Comparison of formation energy and band gap on the k-point mesh across crystals of space group Pnma

This page collects the formation energy and band gap on the k-point mesh of 11 crystals of space group Pnma, as calculated with PBE+U in VASP 6.6.1. Zero stands for any gap under 0.1 eV. The mean atomic mass is not a calculated result. It follows directly from the chemical formula.

| crystal | formation energy (eV/atom) | gap on the k-point mesh (eV) | mean atomic mass (u) |
|---|---|---|---|
| CaMnSiO4 | -3.06 | 3.02 | 26.7 |
| Mn2BO3F | -2.56 | 2.41 | 26.8 |
| MnSiPbO4 | -2.43 | 2.96 | 50.6 |
| EuZrS3 | -2.09 | 0.67 | 67.9 |
| CoPbBO4 | -1.93 | 1.47 | 48.7 |
| CoSO4 | -1.75 | 3.01 | 25.8 |
| NaMnCuO2 | -1.20 | 0.00 | 34.7 |
| Gd3InP3 | -1.06 | 0.00 | 97.1 |
| Ca2GdGaAs3 | -0.98 | 0.00 | 76.0 |
| GdIrGe | -0.86 | 0.00 | 140.7 |
| Eu2TbOs | 0.09 | 0.00 | 163.3 |

Eu2TbOs has the highest formation energy in the table, at 0.09 eV/atom, while CaMnSiO4 has the lowest formation energy, at -3.06 eV/atom. Broadly speaking, crystals whose formation energy is higher mostly have a smaller band gap on the k-point mesh. This does not hold for CoSO4 and Mn2BO3F. The formation energy of CoSO4 is higher (-1.75 eV/atom against -2.56 eV/atom), but its band gap on the k-point mesh of 3.01 eV is larger than the 2.41 eV of Mn2BO3F.